# Computed maximum shift of a host atom, outward shift of the neighbours and defect formation energy of point defects in crystals that contain barium

The table lists maximum shift of a host atom, outward shift of the neighbours and defect formation energy for 9 point defects in crystals that contain barium. I calculated all values with PBE in the unnamed plane-wave code.

| crystal | crystal structure | defect | max. shift of a host atom (Å) | mean outward shift of neighbours (Å) | defect formation energy (eV) |
|---|---|---|---|---|---|
| Ba2ZrTiO6 | Fm-3m | Ti vacancy, cell of 39 atoms | 0.13 | 0.129 | 14.938 |
| Ba2TaAlO6 | P4/mmm | O vacancy (next to 1 Al and 1 Ta), cell of 39 atoms | 0.19 | 0.188 | 5.674 |
| KBa4Sb3O | I4/mcm | O vacancy, cell of 35 atoms | 0.34 | 0.313 | 5.277 |
| Ba3HfPb2O9 | P4/mmm | Hf-on-Ba antisite (site 2 of 2), cell of 30 atoms | 0.53 | -0.344 | 3.854 |
| Ba2AlSbO6 | P4/mmm | O vacancy (next to 2 Sb), cell of 29 atoms | 0.18 | -0.056 | 3.177 |
| BaSrNb2O6 | P4/mmm | Nb vacancy, cell of 29 atoms | 0.44 | 0.211 | 2.349 |
| Ba2YInTe5 | Cmc2_1 | Te-on-In antisite, cell of 36 atoms | 0.19 | 0.127 | 2.025 |
| Ba2PdO3 | Immm | Pd vacancy, cell of 29 atoms | 0.34 | 0.279 | 1.157 |
| Ba3Sr3GaBiO2 | P-4m2 | Ba vacancy (14-fold site), cell of 29 atoms | 0.61 | 0.067 | 0.439 |

The outward shift of the neighbours ranges from -0.344 Å for the Hf-on-Ba antisite in Ba3HfPb2O9 to 0.313 Å for the O vacancy in KBa4Sb3O. In this table the defect formation energy does not follow the outward shift of the neighbours in any clear way. The outward shift of the neighbours hardly differs between the Ti vacancy in Ba2ZrTiO6 (0.129 Å) and the Te-on-In antisite in Ba2YInTe5 (0.127 Å). The defect formation energy does: 14.938 eV against 2.025 eV.